We calculated the surface energy and minimum direct gap of 8 films with (010) faces that contain antimony with r2SCAN in GPAW 26.7.0, and the table collects the results.

| crystal | crystal structure | film | surface energy (J/m²) | minimum direct gap (eV) |
|---|---|---|---|---|
| Al6SbAs3P2(010) | Cm | 12.1 Å | 0.8 | 1.8 |
| Al2GaSb3(010) | Imm2 | 19.6 Å | 0.7 | 1.4 |
| B3SbAs2(010) | Imm2 | 15.7 Å | 1.6 | 1.3 |
| GaAlSb2(010) | Pmc2_1 | 7.5 Å | 0.6 | 1.1 |
| Ga2InSb3(010) | Imm2 | 6.7 Å | 0.5 | 1.0 |
| GaIn2SbAs2(010) | Imm2 | 12.9 Å | 0.6 | 0.8 |
| Ga3Sb2As(010) | Imm2 | 19.0 Å | 0.6 | 0.6 |
| GaIn2Sb3(010) | Imm2 | 20.3 Å | 0.5 | 0.5 |

Al6SbAs3P2(010) has the largest minimum direct gap in the table, 1.8 eV, and GaIn2Sb3(010) the smallest, 0.5 eV. Crystals with a higher surface energy mostly have a larger minimum direct gap as well. Ga3Sb2As(010) and Ga2InSb3(010) go against this tendency: Ga3Sb2As(010) has the higher surface energy (0.6 J/m² against 0.5 J/m²), yet its minimum direct gap, 0.6 eV, is smaller than that of Ga2InSb3(010), 1.0 eV. A mean minimum direct gap of 1.4 eV holds for the 3 crystals that contain aluminium, against 0.8 eV for the rest.